**Calculated maximum gap near the Fermi level and change in volume per atom of point defects in crystals that contain zinc**

Calculated values of the maximum gap near the Fermi level and change in volume per atom follow for 14 point defects in crystals that contain zinc. The method is r2SCAN+rVV10, and the program is the unnamed code.

```
crystal     crystal structure                      defect  max. gap near the Fermi level (eV)  change in volume (%)
Zn3Pb5O8                 P4mm  Sb-doped, cell of 32 atoms                               0.491                  −1.4
MgZnCd2S4                P3m1  Mn-doped, cell of 32 atoms                               1.874                   0.6
MgZnO2                    R3m                    14.3% Al                               2.014                   0.1
Mg2ZnCdO4                Amm2  Bi-doped, cell of 32 atoms                               2.197                   0.8
ZnAl2O4                spinel  Ga-doped, cell of 56 atoms                               4.644                   0.6
Mg2Zn3O5                  R3m                     6.67% F                               1.271                   2.2
ZnTe              zinc blende                    6.25% Cl                               1.583                  −0.2
Zn2GaCuS4               I-42m  Al-doped, cell of 32 atoms                               1.687                   1.4
ZnP2                   Pna2_1  As-doped, cell of 24 atoms                               1.519                   1.0
ZnAg2GeTe4                I-4  Si-doped, cell of 32 atoms                               0.535                  −0.5
ZnO                  wurtzite  Bi-doped, cell of 48 atoms                               1.623                   2.9
Zn2AlCuS4               I-42m  Pb-doped, cell of 40 atoms                               1.478                   2.7
ZnSnP2                  I-42d  Pb-doped, cell of 40 atoms                               1.082                   0.5
Zn2GaNO2               Cmc2_1  Ge-doped, cell of 36 atoms                               1.461                   0.7
```

In this table, the change in volume per atom and the maximum gap near the Fermi level show no clear relation. In the table, Bi-doped ZnO has the largest change in volume per atom, at 2.9 %, and Sb-doped Zn3Pb5O8 has the smallest change in volume per atom, at −1.4 %.